The table lists the elastic constant C11, density and lattice parameter a of 7 crystals with the Heusler structure that contain silver, calculated with r2SCAN in VASP.

```json
[
  {"crystal": "MgAlAg2", "C11 (GPa)": 113.06, "density (g/cm³)": 6.596, "a (Å)": 6.4544},
  {"crystal": "Ni2AgGe", "C11 (GPa)": 176.59, "density (g/cm³)": 9.578, "a (Å)": 5.9115},
  {"crystal": "MgCdAg2", "C11 (GPa)": 90.00, "density (g/cm³)": 7.988, "a (Å)": 6.6424},
  {"crystal": "CdAg2Au", "C11 (GPa)": 98.92, "density (g/cm³)": 12.075, "a (Å)": 6.6104},
  {"crystal": "LaMg2Ag", "C11 (GPa)": 68.75, "density (g/cm³)": 5.185, "a (Å)": 7.2329},
  {"crystal": "MnAg2Sn", "C11 (GPa)": 76.41, "density (g/cm³)": 8.747, "a (Å)": 6.6620},
  {"crystal": "MgScAg2", "C11 (GPa)": 103.23, "density (g/cm³)": 6.260, "a (Å)": 6.7120}
]
```

On the whole, the lattice parameter a and the elastic constant C11 moved in opposite directions: crystals whose lattice parameter a was larger mostly had a lower elastic constant C11. For MgScAg2 and MgCdAg2, the relation was reversed: MgScAg2 had the larger lattice parameter a (6.7120 Å, compared with 6.6424 Å), yet its elastic constant C11 (103.23 GPa) was higher than that of MgCdAg2 (90.00 GPa). With 176.59 GPa, Ni2AgGe showed the highest elastic constant C11 of all entries. At the other end, the elastic constant C11 of LaMg2Ag was 68.75 GPa.